The lattice parameter a, formation energy, maximum zone-centre phonon frequency without LO shift and density shown here for 6 crystals of space group I4/m were not measured but calculated, with PET-OMat-S+D3(BJ) as implemented in UPET.

| crystal | a (Å) | formation energy (eV/atom) | max. phonon at Γ, no LO shift (cm⁻¹) | density (g/cm³) |
|---|---|---|---|---|
| Tl2Te5 | 7.96 | -0.0208 | 150 | 7.4 |
| Cs2ZnSnBr6 | 7.85 | -1.4836 | 169 | 4.5 |
| Cs2ZnPbBr6 | 7.83 | -1.5110 | 171 | 4.9 |
| Cs2SrZnBr6 | 7.84 | -1.8722 | 172 | 4.3 |
| In2Te5 | 8.01 | -0.2027 | 187 | 6.1 |
| Sc4InN5 | 7.14 | -1.6628 | 554 | 5.3 |

Among these crystals, Cs2SrZnBr6 had the lowest density (4.3 g/cm³) and Tl2Te5 the highest (7.4 g/cm³). On the whole, the density increased with the formation energy, so that crystals with a higher formation energy mostly had a higher density. This did not hold for Cs2ZnSnBr6 and Sc4InN5. The formation energy of Cs2ZnSnBr6, -1.4836 eV/atom, exceeded that of Sc4InN5, -1.6628 eV/atom, but the density of Cs2ZnSnBr6 was lower, at 4.5 g/cm³ against 5.3 g/cm³. Averaged over the 3 crystals that contain bromine, the density was 4.6 g/cm³, compared with 6.3 g/cm³ for the remaining crystals.